The electron affinity, band gap and ionisation energy given here for 8 films that contain tellurium come from PBE calculations in Quantum ESPRESSO 7.5.

```
crystal           crystal structure                     film  electron affinity (eV)  band gap (eV)  ionisation energy (eV)
CsLiTeO4(100)                   I-4                   15.1 Å                     4.1            2.7                     6.7
Na2Ag2TeO(100)                 Cmm2                    8.2 Å                     2.2            1.5                     3.7
KInTe2(101)                  I4/mcm                    8.5 Å                     3.4            1.4                     4.8
Zn4CdTeS4(11-20)                R3m                    8.0 Å                     3.9            1.7                     5.6
Li2Te(110)             antifluorite                   11.5 Å                     2.5            2.6                     5.1
CdTe(110)                         –  12 Å, Te at the surface                     4.0            1.2                     5.3
Cd3TeSeS(010)                  Imm2                   11.1 Å                     4.4            1.0                     5.4
TeO3(100)                      Pnma                    7.9 Å                     8.2            0.7                     8.9
```

As a rule, the ionisation energy is higher where the electron affinity is larger. KInTe2(101) is an exception: its electron affinity is larger than that of Li2Te(110) (3.4 eV against 2.5 eV), yet its ionisation energy is lower (4.8 eV against 5.1 eV).